For this part of the work we calculated the formation energy and Debye temperature of 17 crystals that contain indium, using PET-MAD-S 1.6 as implemented in UPET, and the results are collected in the table below. The mean atomic mass depends only on the formula, so it is not an outcome of the calculations.

| crystal | structure | formation energy (eV/atom) | mean atomic mass (u) | elastic Debye temperature (K) |
|---|---|---|---|---|
| InCu2Sb | P-6m2 | -0.03 | 90.92 | 226.65 |
| AlIn2Sb3 | I-4m2 | -0.24 | 103.65 | 215.36 |
| In2AsP | P2_1/m | -0.26 | 83.88 | 256.19 |
| Ga3In3Sb2As4 | Cm | -0.31 | 91.40 | 249.39 |
| Ga2InSbP2 | Imm2 | -0.33 | 73.00 | 299.75 |
| Al3InSb2P2 | Cm | -0.38 | 62.65 | 316.50 |
| La3InC | Pm-3m | -0.50 | 108.71 | 264.70 |
| GaIn2Cu3Se3S3 | P31m | -0.52 | 68.59 | 243.78 |
| InRh | CsCl type | -0.52 | 108.86 | 280.19 |
| In4Se3S | Pm-3m | -0.55 | 91.03 | 219.42 |
| InB2N3 | Cmc2_1 | -0.69 | 29.74 | 904.60 |
| ScInN2 | P4/mmm | -1.05 | 46.95 | 633.08 |
| Al3GaInN5 | R3m | -1.06 | 33.55 | 672.64 |
| ScInN2 | Pmmn | -1.07 | 46.95 | 612.33 |
| Zr3InN4 | Pm-3m | -1.39 | 55.57 | 563.90 |
| NaInF4 | R-3m | -2.90 | 35.63 | 354.09 |
| Sc2InF9 | Cmmm | -3.79 | 31.31 | 468.17 |

The Debye temperature ranges from 215.36 K for AlIn2Sb3 up to 904.60 K for InB2N3. As the Debye temperature becomes higher, the mean atomic mass generally becomes lower, though a few crystals may depart from this pattern. This tendency does not hold everywhere. InRh has a higher Debye temperature than InCu2Sb (280.19 K against 226.65 K), yet its mean atomic mass of 108.86 u is higher than the 90.92 u of InCu2Sb. The mean Debye temperature of the 5 crystals that contain nitrogen is 677.31 K. The crystals that remain have a mean Debye temperature of 282.85 K.